Calculations with PET-MAD-S 1.6 in UPET supply the volume per atom and density of 9 crystals that contain titanium, which the following table sets side by side. The formula alone fixes the mean atomic mass, so this column is not a computed result.

| crystal | structure | mean atomic mass (u) | volume per atom (Å³) | density (g/cm³) |
|---|---|---|---|---|
| Mg2TiSiO6 | R3 | 22 | 9.45 | 3.876 |
| CaTiO3 | Pnma | 27 | 11.13 | 4.057 |
| TiVSi4 | C2/m | 35 | 13.36 | 4.374 |
| Ti2NbAl3 | P-3m1 | 45 | 16.21 | 4.602 |
| CsTiTlBr6 | P3m1 | 96 | 33.56 | 4.753 |
| TiVSi2Ge2 | C2 | 50 | 14.09 | 5.899 |
| Ti3InN4 | Pm-3m | 39 | 10.36 | 6.300 |
| HfTi2C3 | C2/m | 52 | 10.99 | 7.814 |
| Zr2TiPb3O9 | Amm2 | 66 | 13.93 | 7.912 |

Crystals with a higher mean atomic mass mostly have a higher density as well. The trend does not hold for CsTiTlBr6 and Ti3InN4. The mean atomic mass of CsTiTlBr6 (96 u) exceeds that of Ti3InN4 (39 u), while the density of CsTiTlBr6 (4.753 g/cm³) is lower than the 6.300 g/cm³ of Ti3InN4. Extra space outweighs the extra mass. Each atom of CsTiTlBr6 takes up 33.56 Å³, each atom of Ti3InN4 only 10.36 Å³, so CsTiTlBr6 ends up less dense despite its heavier atoms, because density is mean atomic mass over volume per atom.